## Crystals that contain oxygen and their minimum direct gaps

This page gathers minimum direct gaps for 12 crystals that contain oxygen. None of these numbers are measured. They come from WC calculations run in FLEUR. All structures used here were first relaxed with r2SCAN. The mean atomic mass does not come out of the calculations but follows from the chemical formula.

```
crystal                    mean atomic mass (u)  minimum direct gap (eV)
La2O3 (P-3m1)                             65.16                      3.9
BaZrO3 (cubic perovskite)                 55.31                      3.4
ZrHfO4 (P4/mmm)                           55.62                      3.3
Ba2TaBiO6 (R-3)                           76.06                      2.5
GaIn3Cd2O8 (R-3m)                         54.79                      1.0
Sr2TaAlO6 (P4/mmm)                        47.92                      1.7
Ba2TaAsO6 (Fm-3m)                         62.65                      2.3
Li2O (antifluorite)                        9.96                      5.4
NaRhO2 (R-3m)                             39.47                      1.3
KNbO3 (R3m)                               36.00                      3.2
ZrSnPb2O6 (Fm-3m)                         72.03                      2.5
Ba2SrHf3O9 (P4/mmm)                       69.45                      3.7
```

We do not see any clear link between minimum direct gap and mean atomic mass for these crystals. Among these crystals, Li2O has the largest minimum direct gap (5.4 eV) and GaIn3Cd2O8 the smallest (1.0 eV). A calculated crystal is not always one that can be made. Some of the crystals here exist only on paper, and calculations like these cannot settle the question.